Ionisation energy, electron affinity and band gap in films with (10-10) faces

For 9 films with (10-10) faces, the ionisation energy, electron affinity and band gap given below were obtained from r2SCAN+rVV10 calculations performed in VASP 6.6.1. Before these calculations, all structures were relaxed with PBEsol.

| crystal | crystal structure | film | ionisation energy (eV) | electron affinity (eV) | band gap (eV) |
|---|---|---|---|---|---|
| SiC(10-10) | NiAs type | 5.0 Å | 5.99 | 5.74 | 0.252 |
| InN(10-10) | wurtzite | 6.1 Å | 5.31 | 4.55 | 0.760 |
| GaN(10-10) | wurtzite | 8.3 Å | 5.89 | 3.96 | 1.930 |
| Ge(10-10) | P6_3/mmc | 6.9 Å, H-capped | 4.62 | 3.46 | 1.151 |
| ScGaO3(10-10) | P6_3/mmc | 11.4 Å | 5.10 | 3.34 | 1.761 |
| SnC(10-10) | wurtzite | 15.4 Å, H-capped | 4.61 | 2.85 | 1.751 |
| AlN(10-10) | wurtzite | 10.8 Å | 5.91 | 2.78 | 3.122 |
| MgO(10-10) | wurtzite | 14.3 Å | 5.70 | 2.25 | 3.444 |
| LiBr(10-10) | wurtzite | 7.2 Å | 7.49 | 1.71 | 5.779 |

For the majority of entries, a larger electron affinity is accompanied by a smaller band gap. The tendency does not hold for GaN(10-10) relative to SnC(10-10): with 3.96 eV against 2.85 eV, GaN(10-10) has the larger electron affinity, but its band gap of 1.930 eV is larger than that of SnC(10-10), 1.751 eV. Among the entries, the largest electron affinity belongs to SiC(10-10), at 5.74 eV, and the smallest to LiBr(10-10), at 1.71 eV.